The values below were calculated, not measured. They cover densities of states near the Fermi level for 12 crystals that contain iridium and were obtained with PBEsol in FLEUR. Before these calculations, the structures had been relaxed with PBE. The mean atomic mass came from the formula, not from the calculations.

| crystal | DOS within 0.2 eV of the Fermi level (states/eV per atom) | mean atomic mass (u) |
|---|---|---|
| ZrIr3 (Cu3Au type) | 0.711 | 167 |
| IrSn (NiAs type) | 0.419 | 155 |
| PdIr (P-3m1) | 1.252 | 149 |
| IrRu (P4/mmm) | 0.928 | 147 |
| ZrIr (CsCl type) | 0.922 | 142 |
| IrRu3 (Pmm2) | 0.850 | 124 |
| HfIrSi2 (Pmma) | 0.547 | 107 |
| PdIrSiGe (Pmn2_1) | 0.212 | 100 |
| Al5Co2Ir3 (C2/m) | 0.401 | 83 |
| NiIrSi2 (Pmn2_1) | 0.179 | 77 |
| Al4NiCu2Ir (Pmmm) | 0.337 | 61 |
| Ni3IrSi4 (Pm) | 0.272 | 60 |

On the whole, a higher density of states near the Fermi level went with a higher mean atomic mass in this table. IrRu and ZrIr3 did not fit the tendency. IrRu had the higher density of states near the Fermi level, 0.928 states/eV per atom against 0.711 states/eV per atom, and still the lower mean atomic mass, 147 u against 167 u.